Below: mean nearest-neighbour distance and density for 7 crystals that contain nitrogen, as calculated with PBEsol in GPAW.

```
crystal,structure,mean nearest-neighbour distance (Å),density (g/cm³)
Sc2AgGeN4,P-6m2,2.034,5.322
La2AsN,R-3m,2.771,6.679
Ta2VN3,P-6m2,2.154,12.600
TiTaCN,Pmm2,2.191,10.003
InSn2N,P6_3/mmc,2.618,7.568
La2AsN,Fd-3m,2.773,6.682
ZrHf3N2,Amm2,2.222,11.855
```

Of the crystals in the table, La2AsN (Fd-3m) had the largest mean nearest-neighbour distance (2.773 Å) and Sc2AgGeN4 the smallest mean nearest-neighbour distance (2.034 Å). In this table, knowing the mean nearest-neighbour distance of a crystal said little about its density.